A table of maximum atomic spin moment, distance to the site's neighbours, maximum gap near the Fermi level and change in volume per atom for point defects in crystals that contain oxygen

Using the unnamed code with r2SCAN+rVV10, we obtained the maximum atomic spin moment, distance to the site's neighbours, maximum gap near the Fermi level and change in volume per atom of 12 point defects in crystals that contain oxygen, listed below.

| crystal | crystal structure | defect | max. spin moment of an atom (μB) | mean distance to neighbours (Å) | max. gap near the Fermi level (eV) | change in volume (%) |
|---|---|---|---|---|---|---|
| CaCO3 | R-3c | F-doped, cell of 40 atoms | 0.27 | 1.53 | 4.52 | 0.34 |
| Te6Br2O11 | Cmcm | S-doped, cell of 38 atoms | 0.70 | 3.51 | 2.09 | -0.64 |
| Ti3PbO7 | P2_1/m | Ag-doped, cell of 44 atoms | 0.42 | 2.28 | 1.75 | -0.63 |
| MoO3 | Pnma | 12.5% Mn | 0.79 | 1.74 | 0.67 | -1.46 |
| ZnAl2O4 | spinel | Se-doped, cell of 56 atoms | 0.37 | 2.16 | 2.71 | 2.08 |
| TiZnO3 | R3c | P-doped, cell of 40 atoms | 0.38 | 2.34 | 1.04 | 4.12 |
| ScTaO4 | P2/c | Hf-doped, cell of 24 atoms | 0.11 | 2.09 | 4.55 | 0.83 |
| LiTaO3 | R3c | Zn-doped, cell of 40 atoms | 0.78 | 2.06 | 2.71 | 0.54 |
| NbGaO4 | C2/m | 25% Zn | 0.25 | 2.03 | 3.47 | 0.89 |
| BiFeO3 | R3c | Ga-doped, cell of 40 atoms | 3.90 | 2.00 | 1.84 | -0.15 |
| ScVO4 | I4_1/a | Pb-doped, cell of 24 atoms | 0.21 | 2.05 | 2.39 | 4.85 |
| LiO | P6_3/mmc | Fe-doped, cell of 72 atoms | 3.38 | 2.03 | 0.92 | 0.70 |

Crystals with a larger maximum atomic spin moment tend to have a smaller maximum gap near the Fermi level. An exception appears for Zn-doped LiTaO3 and P-doped TiZnO3, where Zn-doped LiTaO3 has the larger maximum atomic spin moment (0.78 μB against 0.38 μB) but a larger maximum gap near the Fermi level (2.71 eV against 1.04 eV). Hf-doped ScTaO4 shows the largest maximum gap near the Fermi level in the table, at 4.55 eV, while MoO3 with 12.5% Mn shows the smallest, at 0.67 eV.